## Comparing crystals of space group Fmm2 by band gaps

In this example, VASP 6.6.1 and G0W0@PBE were used to calculate the band gaps for 11 crystals of space group Fmm2, and the results are collected in the table below. The structures used here were relaxed beforehand with a different method, PBEsol. Strictly speaking, the mean atomic mass is not a result of these calculations but a value that follows from the formula.

| crystal | mean atomic mass (u) | band gap (eV) |
|---|---|---|
| Cs2Pt3Se2S2 | 119.24 | 2.34 |
| VTl3Se2S2 | 110.77 | 2.36 |
| Mg2Hg2Se3S | 89.85 | 1.36 |
| Cs2SnBr3Cl3 | 81.18 | 3.88 |
| Al2GaInSb2As2 | 78.98 | 0.83 |
| AlIn3As2P2 | 72.90 | 1.19 |
| Al2Ga2SbAs3 | 67.49 | 1.21 |
| Al2In2As3P | 67.42 | 1.58 |
| Al2In2AsP3 | 56.43 | 1.83 |
| Al3InAs2P2 | 50.94 | 1.79 |
| Na4Mg2SeS3 | 31.57 | 4.33 |

A quick scan shows that the band gap ranges from 0.83 eV for Al2GaInSb2As2 up to 4.33 eV for Na4Mg2SeS3. It is worth checking whether band gap and mean atomic mass are related. For these crystals, no clear link can be seen. If we average separately, the 6 crystals that contain aluminium reach a mean band gap of 1.41 eV, and the rest reach 2.85 eV.

These results do not tell us which of the crystals can be made. Some of them have only ever existed on paper.